### The shear modulus, formation energy and elastic constant C33 of crystals of three elements

This table contains the shear modulus, formation energy and elastic constant C33 of 13 crystals of three elements. All values were obtained from calculations with PBE in VASP.

| crystal | shear modulus (GPa) | formation energy (eV/atom) | C33 (GPa) |
|---|---|---|---|
| NaMgAs (P6_3/mmc) | 17.31 | -0.52 | 14 |
| Mg2PCl (R3m) | 11.28 | -0.86 | 23 |
| Cs2CdF4 (I4/mmm) | 13.36 | -2.53 | 52 |
| In3Sb2P (I-4m2) | 21.75 | -0.12 | 62 |
| SrMg2Sb2 (P-3m1) | 25.48 | -0.76 | 65 |
| ZnGeCl6 (R-3) | 14.09 | -0.77 | 71 |
| Pb2TeSe (P4/mmm) | 25.16 | -0.46 | 108 |
| GaAlAs2 (R3m) | 40.15 | -0.42 | 132 |
| Zr4CuHg (P4/mmm) | 37.47 | -0.15 | 137 |
| Al5As3P2 (R3m) | 42.60 | -0.54 | 147 |
| CdSnO3 (R-3) | 41.31 | -1.43 | 161 |
| GaAgO2 (P3m1) | 20.24 | -0.94 | 182 |
| AlBAs2 (P3m1) | 57.86 | 0.00 | 230 |

In most cases, a higher elastic constant C33 is accompanied by a higher shear modulus. Compared with GaAlAs2, GaAgO2 has the higher elastic constant C33 (182 GPa against 132 GPa) and nevertheless the lower shear modulus (20.24 GPa against 40.15 GPa), contrary to the tendency. Averaged over the 3 crystals that contain magnesium, the elastic constant C33 is 34 GPa. For the others, the mean is 128 GPa. The highest elastic constant C33 in the table belongs to AlBAs2, at 230 GPa, while the lowest is that of NaMgAs, at 14 GPa.